### Computed band gap, electron affinity and ionisation energy for films that contain arsenic

For 7 films that contain arsenic, we calculated the band gap, electron affinity and ionisation energy with r2SCAN+D3(BJ), using VASP 6.6.1. The results are collected in the table below. The crystal structures had been relaxed with PBEsol before these calculations.

```
crystal           crystal structure                     film  band gap (eV)  electron affinity (eV)  ionisation energy (eV)
Al3As2P(11-20)                 P3m1                    4.0 Å           2.34                     3.7                     6.0
AlAs(11-20)                wurtzite                    6.0 Å           1.25                     4.4                     5.7
Ga3AsPN(010)                     Cm                    7.3 Å           1.89                     3.7                     5.6
Ga3In2As5(11-20)                R3m                    6.2 Å           0.54                     4.6                     5.2
GaInAs2(010)                     Cm                    6.2 Å           0.54                     4.6                     5.2
InAs(110)               zinc blende                   12.9 Å           0.91                     4.2                     5.1
Al2BAs3(010)                      –  11 Å, As at the surface           0.80                     4.0                     4.8
```

As a rule, though not without exceptions, the crystals with the larger band gaps show the smaller electron affinities. AlAs(11-20) runs against this trend. Its band gap is larger than that of Al2BAs3(010) (1.25 eV against 0.80 eV), yet its electron affinity is larger (4.4 eV against 4.0 eV). Taking only the 3 crystals that contain indium, the mean electron affinity comes to 4.5 eV. Over all other entries it is 4.0 eV.